Calculated values of mean nearest-neighbour distance and band gap are reported here for 9 crystals that contain oxygen. All calculations used LDA as implemented in VASP 6.6.1.

| crystal | structure | mean nearest-neighbour distance (Å) | band gap (eV) |
|---|---|---|---|
| La2ScAlO6 | P-6m2 | 2.03 | 3.1 |
| ZrHf2GeO8 | Amm2 | 1.95 | 2.7 |
| HfPbO3 | cubic perovskite | 2.21 | 2.4 |
| KLiTa2O6 | Pmm2 | 2.02 | 2.0 |
| TeO3 | R-3c | 1.92 | 1.4 |
| WMoO6 | P6/mmm | 1.89 | 0.2 |
| SrCuPbO3 | Imm2 | 2.11 | 0.0 |
| Sr2NbPbO6 | P4/mmm | 2.19 | 0.0 |
| NbO2 | P6_3/mmc | 2.07 | 0.0 |

In this table, mean nearest-neighbour distance and band gap appear unrelated. The largest mean nearest-neighbour distance in the table belongs to HfPbO3 (2.21 Å), the smallest to WMoO6 (1.89 Å).